# Sheets that contain antimony: minimum direct gap, mean nearest-neighbour distance, interlayer binding energy and layer spacing

The table lists minimum direct gap, mean nearest-neighbour distance, interlayer binding energy and layer spacing for 11 sheets that contain antimony. All values were calculated with PBE+D3(BJ) in VASP 6.6.1.

```
crystal                                form  minimum direct gap (eV)  mean nearest-neighbour distance (Å)  binding energy of the two layers (J/m²)  layer spacing (Å)
Sb2Te2Se               parallel, Se over Te                     0.42                                 2.95                                   0.2428             10.852
BiSbTe2S            turned 180°, Te over Te                     0.84                                 2.96                                   0.2409             10.780
BiSbTe3                parallel, Te over Te                     0.81                                 3.05                                   0.2364             11.226
NbSbC2               turned 180°, Sb over C                     1.34                                 2.09                                   0.3738              7.251
BiSbTe2Se           turned 180°, Te over Bi                     0.52                                 2.98                                   0.4071             10.060
Sb2Se3     turned 180°, Se over a deeper Se                     0.37                                 2.83                                   0.3890              9.557
ScSbTe2Se           turned 180°, Se over Sc                     0.41                                 2.85                                   0.3697              9.947
ScSbTe3             turned 180°, Te over Te                     0.16                                 2.92                                   0.2645             10.870
SbAsTeSe2              parallel, Se over Se                     0.52                                 2.77                                   0.2412             10.433
Sb2TeSe2            turned 180°, Se over Te                     0.53                                 2.90                                   0.2402             10.610
BiSbSe3       parallel, Se over a deeper Se                     0.42                                 2.86                                   0.4008              9.467
```

A higher interlayer binding energy mostly goes with a smaller layer spacing here. Against this trend, the layer spacing of BiSbTe2Se (10.060 Å) is larger than that of NbSbC2 (7.251 Å), even though the interlayer binding energy of BiSbTe2Se (0.4071 J/m²) is higher than that of NbSbC2 (0.3738 J/m²). One more exception concerns ScSbTe3 and Sb2TeSe2. The interlayer binding energy is higher for ScSbTe3 (0.2645 J/m²) than for Sb2TeSe2 (0.2402 J/m²), while the layer spacing of ScSbTe3 (10.870 Å) is larger than that of Sb2TeSe2 (10.610 Å). BiSbTe3 has the largest layer spacing in the table, at 11.226 Å. NbSbC2 has the smallest, at 7.251 Å. The mean layer spacing is 10.597 Å for the 8 crystals that contain tellurium and 8.758 Å for all others. NbSbC2 and ScSbTe2Se have nearly the same interlayer binding energy (0.3738 J/m² and 0.3697 J/m²), but their layer spacing differs clearly: 7.251 Å against 9.947 Å.